**Calculated values of density of states near the Fermi level and maximum atomic spin moment for crystals that contain aluminium**

For 9 crystals that contain aluminium, I calculated the density of states near the Fermi level and maximum atomic spin moment with LDA as implemented in GPAW 26.7.0. The results are collected in the following table. Prior to these calculations, the crystal structures were relaxed with r2SCAN. Unlike the other columns, the mean atomic mass was not calculated but obtained from the formula.

```json
[
  {"crystal": "MnAlSbS", "structure": "R3m", "DOS within 0.2 eV of the Fermi level (states/eV per atom)": 0.2, "max. spin moment of an atom (μB)": 4.16, "mean atomic mass (u)": 59},
  {"crystal": "TaAlCo6", "structure": "P-6m2", "DOS within 0.2 eV of the Fermi level (states/eV per atom)": 1.4, "max. spin moment of an atom (μB)": 1.00, "mean atomic mass (u)": 70},
  {"crystal": "Al4CoPtIr2", "structure": "Cmmm", "DOS within 0.2 eV of the Fermi level (states/eV per atom)": 0.5, "max. spin moment of an atom (μB)": 0.45, "mean atomic mass (u)": 93},
  {"crystal": "Al5CoNi3Cu", "structure": "P4mm", "DOS within 0.2 eV of the Fermi level (states/eV per atom)": 0.4, "max. spin moment of an atom (μB)": 0.33, "mean atomic mass (u)": 43},
  {"crystal": "TiAl3Co3W", "structure": "R-3m", "DOS within 0.2 eV of the Fermi level (states/eV per atom)": 0.8, "max. spin moment of an atom (μB)": 0.29, "mean atomic mass (u)": 61},
  {"crystal": "Al4Co2Ni", "structure": "Cm", "DOS within 0.2 eV of the Fermi level (states/eV per atom)": 0.6, "max. spin moment of an atom (μB)": 0.24, "mean atomic mass (u)": 41},
  {"crystal": "TiAlCu2", "structure": "P4/mmm", "DOS within 0.2 eV of the Fermi level (states/eV per atom)": 0.8, "max. spin moment of an atom (μB)": 0.00, "mean atomic mass (u)": 50},
  {"crystal": "TiAlAg2", "structure": "P4/mmm", "DOS within 0.2 eV of the Fermi level (states/eV per atom)": 1.0, "max. spin moment of an atom (μB)": 0.00, "mean atomic mass (u)": 73},
  {"crystal": "Al4CoPtRu2", "structure": "Cmmm", "DOS within 0.2 eV of the Fermi level (states/eV per atom)": 0.4, "max. spin moment of an atom (μB)": 0.00, "mean atomic mass (u)": 71}
]
```

Within this set, the maximum atomic spin moment and the density of states near the Fermi level vary without any evident connection.